We calculated the outward shift of the neighbours and gap between filled and empty levels of 16 selenium vacancies with GFN1-xTB in tblite, and the table collects the results.

```
crystal    crystal structure                                                                  defect  mean outward shift of neighbours (Å)  gap between filled and empty levels (eV)
Mo3Se2S4                   –                                     Se vacancy, sheet, cell of 35 atoms                                -0.086                                     0.910
WSe2                       –                                     Se vacancy, sheet, cell of 35 atoms                                -0.086                                     1.319
ZrSeS                   Imma                                            Se vacancy, cell of 23 atoms                                -0.089                                     0.159
W3MoSe4S4               P3m1                              Se vacancy (site 2 of 4), cell of 35 atoms                                -0.127                                     0.662
MoSe2               P6_3/mmc  Se vacancy, +3.6% biaxial strain in the (0001) plane, cell of 23 atoms                                -0.338                                     0.190
WSeS                       –                       Se vacancy (site 3 of 3), sheet, cell of 26 atoms                                -0.082                                     1.391
W3MoSe7S                P3m1                              Se vacancy (site 5 of 7), cell of 35 atoms                                -0.170                                     0.311
Mo4TeSe7                P3m1                              Se vacancy (site 3 of 7), cell of 35 atoms                                -0.209                                     0.408
W3MoSe5S3               P3m1                              Se vacancy (site 5 of 5), cell of 35 atoms                                -0.129                                     0.420
W3MoSe8                 Pmm2                              Se vacancy (site 1 of 4), cell of 23 atoms                                -0.080                                     0.198
WMoSeS3                 P3m1                              Se vacancy (next to 3 W), cell of 35 atoms                                -0.135                                     0.515
ZrSe2                 P2_1/c                              Se vacancy (4-fold site), cell of 23 atoms                                 0.091                                     0.000
WMoSe4                  Pmma                     Se vacancy (next to 1 Mo and 2 W), cell of 23 atoms                                -0.111                                     0.394
MoSeS                 P6_3mc  Se vacancy, +1.5% biaxial strain in the (0001) plane, cell of 23 atoms                                -0.131                                     0.476
WMoSe3S                 P3m1                              Se vacancy (site 2 of 3), cell of 23 atoms                                -0.073                                     0.168
WMo3Se8                P-6m2                              Se vacancy (site 1 of 4), cell of 35 atoms                                -0.178                                     0.498
```

The gap between filled and empty levels does not follow the outward shift of the neighbours in any clear way here. Averaged over the 12 crystals that contain molybdenum, the outward shift of the neighbours is -0.147 Å. For the remaining crystals the mean is -0.041 Å.